# Minimum direct gap and electron affinity for a set of sheets that contain indium

The minimum direct gap and electron affinity given below were computed for 8 sheets that contain indium at the PBEsol+D3 level, with GPAW 26.7.0 used for all runs. The crystal structures had been relaxed beforehand with PBE+D3(BJ), a different method from the one used here.

| crystal | form | minimum direct gap (eV) | electron affinity (eV) |
|---|---|---|---|
| InBr3 | single layer | 2.9 | 4.4 |
| InClO | 2 layers | 2.7 | 5.2 |
| InSe | 3 layers | 1.4 | 4.2 |
| In2SeS | 2 layers | 1.2 | 4.9 |
| In2PBr | single layer | 0.9 | 5.1 |
| InTe | 3 layers | 0.8 | 4.0 |
| GaInSe2 | 4 layers | 0.7 | 4.8 |
| InBiSe3 | 2 layers | 0.5 | 5.1 |

In terms of electron affinity, InClO comes out on top with 5.2 eV, and InTe at the bottom with 4.0 eV. In this set of crystals, electron affinity and minimum direct gap do not appear to be related in any clear way.